**The formation energy, density and mean nearest-neighbour distance of crystals that contain nickel, as calculated**

The following table holds calculated values of the formation energy, density and mean nearest-neighbour distance for 14 crystals that contain nickel. The calculations were done with SevenNet-l3i5 in SevenNet 0.13.0.

```
crystal,structure,formation energy (eV/atom),density (g/cm³),mean nearest-neighbour distance (Å)
Ni3Te2,P2_1/m,-0.209,8.2,2.49
Ni2AsPS2,P2_1,-0.365,5.4,2.26
LuNi4P2,P4_2/mnm,-0.865,8.8,2.35
CoNiW2,Pmmm,0.042,15.4,2.63
Ni2Cu3Rh3,R-3m,0.100,10.1,2.49
NiRu,P4/mmm,0.164,10.7,2.59
NiPtGe2,Pmn2_1,-0.415,10.9,2.44
NiAu,R-3m,0.180,14.2,2.70
Fe3NiP4,Pm,-0.627,6.3,2.20
NiBi,NiAs type,-0.034,11.2,2.69
Ni3AuSn4,P2/m,-0.231,9.3,2.58
LaNi2P2,I4/mmm,-1.022,6.8,2.47
MnNi,WC type,0.064,8.7,2.47
LaNi4Pt,Cmmm,-0.465,10.4,2.54
```

Of all crystals listed, NiAu has the highest formation energy, at 0.180 eV/atom, and LaNi2P2 the lowest, at −1.022 eV/atom. A tendency can be seen for the mean nearest-neighbour distance to be larger where the formation energy is higher. This does not hold for MnNi and Ni3AuSn4. The formation energy of MnNi is higher (0.064 eV/atom against −0.231 eV/atom), but its mean nearest-neighbour distance is smaller, at 2.47 Å against 2.58 Å. For the 4 crystals that contain phosphorus, the mean formation energy is −0.720 eV/atom. For the remaining ones, it is −0.080 eV/atom.